## Crystals that contain oxygen: density and mean nearest-neighbour distance

This entry collects the density and mean nearest-neighbour distance of 10 crystals that contain oxygen. The values are results of PET-MAD-S 1.6 calculations performed with UPET 0.3.1. The mean atomic mass is not a result of the calculations. It follows directly from the chemical formula.

| crystal | structure | mean atomic mass (u) | density (g/cm³) | mean nearest-neighbour distance (Å) |
|---|---|---|---|---|
| Ca4PdO6 | R-3c | 32.98 | 4.331 | 2.1551 |
| Y2Ti2O7 | Fd-3m | 35.05 | 4.966 | 2.0212 |
| AlAgO2 | P6_3/mmc | 41.71 | 6.284 | 1.9664 |
| LuAgSO | I-4m2 | 82.72 | 8.051 | 2.4351 |
| TaNO | P2_1/c | 70.32 | 10.919 | 2.0199 |
| ZrHfO4 | Pmma | 55.62 | 6.500 | 2.0680 |
| Ga4GeO8 | C2/m | 36.89 | 5.631 | 1.8505 |
| AlGa3O6 | R3 | 33.21 | 5.891 | 1.9024 |
| SrCaTi2O6 | P4/mmm | 31.94 | 4.548 | 2.0907 |
| TaMoO4 | P2_1/c | 56.82 | 8.305 | 1.9810 |

No clear relation between the mean nearest-neighbour distance and the density can be discerned in this table. At the upper end of the range in mean nearest-neighbour distance stands LuAgSO, with 2.4351 Å. At the lower end stands Ga4GeO8, with 1.8505 Å. With respect to mean nearest-neighbour distance, Y2Ti2O7 and TaNO are almost alike, at 2.0212 Å and 2.0199 Å. With respect to density, they are not: 4.966 g/cm³ against 10.919 g/cm³.